Crystals that contain titanium: Drude plasma energy and basal-plane phonon-limited resistivity at 300 K

The table lists 9 crystals that contain titanium. For each, it gives the Drude plasma energy and basal-plane phonon-limited resistivity at 300 K. All values were calculated with r2SCAN in the unnamed code.

```
crystal   structure  Drude plasma energy (eV)  basal-plane phonon-limited resistivity at 300 K (μΩ cm)
Ti3MoGe2      P-3m1                      3.44                                                     88.6
Ti3CN2        P-3m1                      6.56                                                     17.8
TiN        P6_3/mmc                      5.62                                                     24.5
TiN       NiAs type                      4.63                                                     28.6
TiVN         P4/nmm                      4.83                                                     14.3
Sc2TiN3       P-3m1                      4.40                                                     19.8
TiVAs        P4/nmm                      2.94                                                     29.7
Ti3Cu2Mo      P-3m1                      3.75                                                     43.3
Ti3MoSi2      P-3m1                      3.44                                                     65.9
```

The basal-plane phonon-limited resistivity at 300 K and the Drude plasma energy tend to move in opposite directions. A higher basal-plane phonon-limited resistivity at 300 K usually comes with a lower Drude plasma energy. An exception is Ti3MoGe2 compared with TiVAs. Its basal-plane phonon-limited resistivity at 300 K is higher: 88.6 μΩ cm versus 29.7 μΩ cm. Its Drude plasma energy is higher: 3.44 eV versus 2.94 eV.